The table below lists the distance to the site's neighbours, change in volume per atom and density of states near the Fermi level of 6 point defects in crystals that contain hafnium, calculated at the PBE level with VASP.

```
crystal   crystal structure                     defect  mean distance to neighbours (Å)  change in volume (%)  DOS within 0.4 eV of the Fermi level (states/eV per atom)
ZrHfMo4               F-43m  W-doped, cell of 24 atoms                            3.154                -1.146                                                        0.7
Hf2Ti2CN                 Pm                    12.5% V                            2.112                -2.250                                                        0.6
HfTi2N3               P-3m1                    16.7% O                            2.281                 0.596                                                        0.4
Hf3TiN4                R-3m                      25% C                            2.268                 2.035                                                        0.3
HfTi3Si8               Amm2                   4.17% In                            2.867                 1.793                                                        0.3
Hf2CO                  R-3m                      25% N                            2.320                -0.511                                                        0.3
```

Within this table, the distance to the site's neighbours and the density of states near the Fermi level show no clear relation to each other.